Computed maximum atomic spin moments of crystals that contain vanadium

Calculated here with optB86b-vdW in VASP: maximum atomic spin moments of 9 crystals that contain vanadium, one row per crystal. Relaxation of the structures was done separately, with PBE+D3(BJ), ahead of these runs. For reference, the mean atomic mass is read off the formula rather than calculated.

```
crystal	mean atomic mass (u)	max. spin moment of an atom (μB)
VPt3Se8 (P-3m1)	105.66	1.61
VSbTe4 (P6_3/mmc)	113.85	1.22
VWSe4 (P-6m2)	91.78	0.81
VWSe3S (P3m1)	83.96	0.80
VSeS (P-6m2)	53.99	0.75
VMo3Se3S5 (P3m1)	61.33	0.68
VMoS4 (P-3m1)	45.86	0.64
VReS4 (P-3m1)	60.90	0.46
VRe3Se3S5 (P3m1)	83.90	0.00
```

- Sorting by mean atomic mass roughly sorts by maximum atomic spin moment as well, with a higher mean atomic mass usually meaning a larger maximum atomic spin moment.
- An exception is VRe3Se3S5 against VSeS. Its mean atomic mass is higher (83.90 u against 53.99 u), yet its maximum atomic spin moment is smaller (0.00 μB against 0.75 μB).
- A pair worth recording: VWSe3S and VRe3Se3S5, nearly matched in mean atomic mass (83.96 u, 83.90 u) but clearly apart in maximum atomic spin moment (0.80 μB, 0.00 μB).